## Basal-plane lattice thermal conductivity at 300 K and shear modulus for a set of crystals with the wurtzite structure

For 10 crystals with the wurtzite structure, the basal-plane lattice thermal conductivity at 300 K and shear modulus were calculated with PET-MAD-S 1.6 using UPET, and the results are collected in the following table.

| crystal | basal-plane lattice thermal conductivity at 300 K (W/(m K)) | shear modulus (GPa) |
|---|---|---|
| BN | 677.77 | 375.98 |
| SiC | 491.21 | 171.55 |
| AlN | 284.51 | 126.49 |
| SiGe | 141.29 | 49.00 |
| MgO | 83.59 | 44.08 |
| ZnS | 40.67 | 33.11 |
| ZnSe | 18.80 | 28.50 |
| ZnTe | 24.19 | 24.05 |
| MgSe | 21.80 | 17.20 |
| CdSe | 7.26 | 16.17 |

A tendency can be seen for the shear modulus to be higher in crystals whose basal-plane lattice thermal conductivity at 300 K is higher. For ZnTe and ZnSe the tendency does not hold. With 24.19 W/(m K), the basal-plane lattice thermal conductivity at 300 K of ZnTe is higher than the 18.80 W/(m K) of ZnSe, yet its shear modulus, 24.05 GPa, is lower than 28.50 GPa. Of all the entries, BN reaches the highest basal-plane lattice thermal conductivity at 300 K and CdSe the lowest basal-plane lattice thermal conductivity at 300 K, at 677.77 W/(m K) and 7.26 W/(m K) respectively. No single direction holds for the basal-plane lattice thermal conductivity at 300 K along ZnS 40.67 W/(m K), ZnSe 18.80 W/(m K), ZnTe 24.19 W/(m K), although only one element changes down its group.